Each of the 10 single layers in this table has its band gap and net spin moment per atom given, calculated with HSE06 in VASP. The geometries come from an earlier relaxation with PBE, not from the method used for the values.

| crystal | band gap (eV) | net moment per atom (μB) |
|---|---|---|
| MnCl2 | 4.8 | 1.667 |
| FeI2 | 0.0 | 1.333 |
| MnPTe3 | 0.0 | 0.956 |
| NiF2 | 6.1 | 0.667 |
| NiCl2 | 4.2 | 0.667 |
| NiBr2 | 3.4 | 0.667 |
| NiI2 | 2.4 | 0.667 |
| V2TeSe3 | 0.4 | 0.333 |
| Cu2ReBr6 | 1.9 | 0.333 |
| ZrTaMoSe6 | 0.0 | 0.316 |

The net spin moment per atom ranges from 0.316 μB for ZrTaMoSe6 up to 1.667 μB for MnCl2. Knowing the band gap of a crystal in this table tells us little about its net spin moment per atom.